This table holds calculated c-axis product of resistivity and mean free path, basal-plane Drude plasma energy and density for 9 crystals of space group P4mm. The method is PBEsol, and the program is VASP 6.6.1.

| crystal | c-axis product of resistivity and mean free path (×10⁻¹⁶ Ω m²) | basal-plane Drude plasma energy (eV) | density (g/cm³) |
|---|---|---|---|
| TaAl3Cu2 | 12.600 | 6.01 | 7.4 |
| Al3AgPtRh | 22.506 | 5.78 | 9.3 |
| CoCu2Pt | 12.772 | 5.66 | 13.0 |
| MnCoNiPd | 13.852 | 5.53 | 9.4 |
| AlNiRuMo | 17.100 | 5.37 | 9.0 |
| Co2NiPt | 7.851 | 5.05 | 13.1 |
| Al3NiRhIr | 10.652 | 4.90 | 9.4 |
| Ta2CuRu | 17.377 | 4.17 | 14.5 |
| NbCuPtRu | 24.866 | 2.89 | 13.0 |

The density ranges from 7.4 g/cm³ for TaAl3Cu2 up to 14.5 g/cm³ for Ta2CuRu. Crystals with a higher basal-plane Drude plasma energy mostly have a lower density. CoCu2Pt and AlNiRuMo go against this. CoCu2Pt has the higher basal-plane Drude plasma energy, 5.66 eV to 5.37 eV, while its density of 13.0 g/cm³ is higher than the 9.0 g/cm³ of AlNiRuMo. Of the crystals here, 4 contain aluminium. The density averages 8.8 g/cm³ among them and 12.6 g/cm³ among the rest.